**Data on crystals of space group P4/mmm that contain nickel: minimum optical phonon frequency, net spin moment per atom, Fermi velocity and volume per atom**

For 9 crystals of space group P4/mmm that contain nickel, the minimum optical phonon frequency, net spin moment per atom, Fermi velocity and volume per atom given here were obtained from PBEsol calculations carried out with VASP 6.6.1.

| crystal | min. optical phonon at Γ (cm⁻¹) | net moment per atom (μB) | mean Fermi velocity (×10⁵ m/s) | volume per atom (Å³) |
|---|---|---|---|---|
| Mn2FeNi | 202 | 1.85 | 2.39 | 11.2 |
| Fe2NiRu | 172 | 1.28 | 2.28 | 11.5 |
| NbCo2Ni | 178 | 0.18 | 2.42 | 11.6 |
| NiCu2Ru | 162 | 0.38 | 2.09 | 11.8 |
| Mn2ZnNi | 170 | 1.79 | 3.13 | 12.3 |
| Co2NiSn | 110 | 0.53 | 1.52 | 12.4 |
| Mn2NiPt | 138 | 2.02 | 3.91 | 13.1 |
| ZnNiPt2 | 108 | 0.09 | 3.37 | 13.4 |
| NiAg2Rh | 97 | 0.25 | 2.69 | 14.3 |

There is a general tendency for the minimum optical phonon frequency to be lower in crystals whose volume per atom is larger. NbCo2Ni and Fe2NiRu go against this: NbCo2Ni has the larger volume per atom of the two (11.6 Å³ against 11.5 Å³), yet its minimum optical phonon frequency is higher (178 cm⁻¹ against 172 cm⁻¹). At one end of the range stands Mn2FeNi, whose minimum optical phonon frequency of 202 cm⁻¹ is the highest in the table, and at the other end NiAg2Rh, with 97 cm⁻¹.